### Table of elastic constant C12, formation energy and elastic constant C11 for crystals that contain iodine

We ran MACE-MPA-0 calculations in MACE for 6 crystals that contain iodine. The table shows the resulting elastic constant C12, formation energy and elastic constant C11.

<table>
<tr><th>crystal</th><th>C12 (GPa)</th><th>formation energy (eV/atom)</th><th>C11 (GPa)</th></tr>
<tr><td>Ag3IO (Pm-3m)</td><td>60.6</td><td>-0.17</td><td>83</td></tr>
<tr><td>LiCrAsI (P3m1)</td><td>24.8</td><td>-0.38</td><td>62</td></tr>
<tr><td>In3ICl2 (P-6m2)</td><td>21.2</td><td>-0.78</td><td>18</td></tr>
<tr><td>In2ICl (P4/mmm)</td><td>19.6</td><td>-0.72</td><td>26</td></tr>
<tr><td>Cs2YAuI6 (P4/mmm)</td><td>10.3</td><td>-1.31</td><td>38</td></tr>
<tr><td>Cs2LiGaI6 (P4/mmm)</td><td>5.7</td><td>-1.12</td><td>26</td></tr>
</table>

The formation energy is highest for Ag3IO (-0.17 eV/atom) and lowest for Cs2YAuI6 (-1.31 eV/atom). Compare the elastic constant C12 and formation energy columns. Mostly, where the elastic constant C12 is higher, the formation energy is higher too. Take In3ICl2 and In2ICl. The elastic constant C12 of In3ICl2 is higher (21.2 GPa vs. 19.6 GPa), but its formation energy is lower (-0.78 eV/atom vs. -0.72 eV/atom). This goes against the trend.